Elastic constant C12 and minimum direct gap across crystals that contain iodine

For 9 crystals that contain iodine, elastic constant C12 and minimum direct gap were calculated with GFN1-xTB, using tblite. The results are tabulated below.

\begin{tabular}{lrrr}
\hline
crystal & structure & C12 (GPa) & minimum direct gap (eV) \\
\hline
Cu2HgI4 & I-42m & 13.4 & 2.87 \\
NaAg3I4 & P-43m & 30.9 & 2.89 \\
CuI & wurtzite & 43.2 & 2.70 \\
Ag5I4F & I4/mmm & 45.3 & 1.65 \\
CuAg3I4 & R-3m & 47.0 & 1.63 \\
Ag3IBr2 & P-3m1 & 47.9 & 1.89 \\
Ag2ICl & R-3m & 51.0 & 1.50 \\
Cu3IBr2 & P-3m1 & 54.1 & 1.40 \\
Cu2ICl & R-3m & 59.6 & 1.00 \\
\hline
\end{tabular}

Elastic constant C12 is highest for Cu2ICl, at 59.6 GPa, and lowest for Cu2HgI4, at 13.4 GPa. Elastic constant C12 and minimum direct gap tend to move in opposite directions: where elastic constant C12 is higher, minimum direct gap is usually smaller. An exception: NaAg3I4 has a higher elastic constant C12 than Cu2HgI4 (30.9 GPa, 13.4 GPa), while its minimum direct gap of 2.89 eV is larger than the 2.87 eV of Cu2HgI4.